For 6 point defects in crystals that contain copper we calculated the maximum atomic spin moment and gap between filled and empty levels with HSE06 in the unnamed plane-wave code, and the table collects the results.

```
crystal     crystal structure                      defect  max. spin moment of an atom (μB)  gap between filled and empty levels (eV)
CdCu2GeS4              Pmn2_1  Br-doped, cell of 32 atoms                             0.223                                     0.691
Mg2GaCuSe4              I-42m  Cl-doped, cell of 40 atoms                             0.273                                     0.661
Cu2ZnSnS4                 I-4  Ta-doped, cell of 32 atoms                             0.569                                     0.590
CuPN2                   I-42d  Pd-doped, cell of 64 atoms                             0.676                                     2.245
CuInS2                  I-42d  Ni-doped, cell of 40 atoms                             1.600                                     0.558
GaCuSe2                 I-42d   V-doped, cell of 40 atoms                             2.958                                     0.158
```

In general, a larger gap between filled and empty levels comes with a smaller maximum atomic spin moment in this table, with some exceptions. Not every pair fits. For Pd-doped CuPN2 the gap between filled and empty levels is 2.245 eV and for Cl-doped Mg2GaCuSe4 it is 0.661 eV, so Pd-doped CuPN2 is ahead there. Its maximum atomic spin moment, however, is larger: 0.676 μB for Pd-doped CuPN2, 0.273 μB for Cl-doped Mg2GaCuSe4. The gap between filled and empty levels spans from 0.158 eV for V-doped GaCuSe2 up to 2.245 eV for Pd-doped CuPN2.